**Outward shift of the neighbours and defect formation energy computed for a set of potassium vacancies**

This table records the outward shift of the neighbours and defect formation energy obtained for 16 potassium vacancies. All values were calculated with PBEsol in VASP.

```json
[
  {"crystal": "K3Ca2SbO6", "crystal structure": "Fddd", "defect": "K vacancy (site 2 of 2), cell of 23 atoms", "mean outward shift of neighbours (Å)": 0.05, "defect formation energy (eV)": 3.13},
  {"crystal": "KPt2S3", "crystal structure": "R-3m", "defect": "K vacancy, cell of 23 atoms", "mean outward shift of neighbours (Å)": 0.00, "defect formation energy (eV)": 2.91},
  {"crystal": "K3TaNb2O9", "crystal structure": "Amm2", "defect": "K vacancy (site 1 of 2), cell of 29 atoms", "mean outward shift of neighbours (Å)": 0.03, "defect formation energy (eV)": 4.52},
  {"crystal": "CsKNiF6", "crystal structure": "F-43m", "defect": "K vacancy, cell of 35 atoms", "mean outward shift of neighbours (Å)": 0.15, "defect formation energy (eV)": 6.45},
  {"crystal": "K2TaNbO6", "crystal structure": "Pm", "defect": "K vacancy, cell of 29 atoms", "mean outward shift of neighbours (Å)": 0.02, "defect formation energy (eV)": 4.47},
  {"crystal": "K2Se", "crystal structure": "I4/mmm", "defect": "K vacancy, +1.5% biaxial strain in the (001) plane, cell of 23 atoms", "mean outward shift of neighbours (Å)": 0.13, "defect formation energy (eV)": 2.81},
  {"crystal": "KGa3", "crystal structure": "I-4m2", "defect": "K vacancy (19-fold site), cell of 23 atoms", "mean outward shift of neighbours (Å)": -0.07, "defect formation energy (eV)": 0.95},
  {"crystal": "KNaMg2As2", "crystal structure": "P4mm", "defect": "K vacancy, cell of 23 atoms", "mean outward shift of neighbours (Å)": -0.11, "defect formation energy (eV)": 2.06},
  {"crystal": "KHgAs", "crystal structure": "P6_3/mmc", "defect": "K vacancy, cell of 23 atoms", "mean outward shift of neighbours (Å)": -0.01, "defect formation energy (eV)": 2.23},
  {"crystal": "K2PdCl4", "crystal structure": "P4/mmm", "defect": "K vacancy, cell of 27 atoms", "mean outward shift of neighbours (Å)": 0.07, "defect formation energy (eV)": 4.49},
  {"crystal": "KH", "crystal structure": "rock salt", "defect": "K vacancy, cell of 31 atoms", "mean outward shift of neighbours (Å)": 0.19, "defect formation energy (eV)": 3.13},
  {"crystal": "K", "crystal structure": "bcc", "defect": "K vacancy, cell of 31 atoms", "mean outward shift of neighbours (Å)": -0.24, "defect formation energy (eV)": 0.33},
  {"crystal": "KNiPS4", "crystal structure": "P4_2/mnm", "defect": "K vacancy, cell of 27 atoms", "mean outward shift of neighbours (Å)": -0.01, "defect formation energy (eV)": 3.09},
  {"crystal": "KTaO3", "crystal structure": "cubic perovskite", "defect": "K vacancy, cell of 34 atoms", "mean outward shift of neighbours (Å)": 0.03, "defect formation energy (eV)": 4.46},
  {"crystal": "KMgBi", "crystal structure": "P4/nmm", "defect": "K vacancy, cell of 23 atoms", "mean outward shift of neighbours (Å)": -0.03, "defect formation energy (eV)": 1.71},
  {"crystal": "KMgF3", "crystal structure": "cubic perovskite", "defect": "K vacancy, cell of 39 atoms", "mean outward shift of neighbours (Å)": 0.07, "defect formation energy (eV)": 6.55}
]
```

At 6.55 eV, the K vacancy in KMgF3 showed the highest defect formation energy of the table. The K vacancy in K showed the lowest defect formation energy, at 0.33 eV. A larger outward shift of the neighbours generally went together with a higher defect formation energy. The K vacancy in K2Se and the K vacancy in K2TaNbO6 did not follow this tendency. The K vacancy in K2Se had the larger outward shift of the neighbours of the two (0.13 Å against 0.02 Å), but its defect formation energy of 2.81 eV was lower than the 4.47 eV of the K vacancy in K2TaNbO6.